### Log entry: net spin moment per atom and density of crystals that contain chlorine

The table holds 9 crystals that contain chlorine with their net spin moment per atom and density, all calculated with PBEsol using VASP.

```
crystal                     net moment per atom (μB)  density (g/cm³)
CaNiCl5 (C2/c)                                   0.0             2.96
Tl2MoCl6 (Fm-3m)                                 0.2             5.23
CoH4Cl2O2 (C2/m)                                 0.3             2.61
LiVCl4 (I4_1md)                                  0.3             2.83
CsTiCl3 (cubic perovskite)                       0.4             3.81
LaSmCl6 (P-6)                                    0.6             4.18
Na2Fe3P2Cl2 (C2/c)                               0.7             3.69
Ga3Fe3N4Cl4 (Imm2)                               0.8             4.73
Mg2Cr2P2BrCl (Cmm2)                              1.0             2.94
```

There is no clear trend linking the net spin moment per atom to the density across these rows.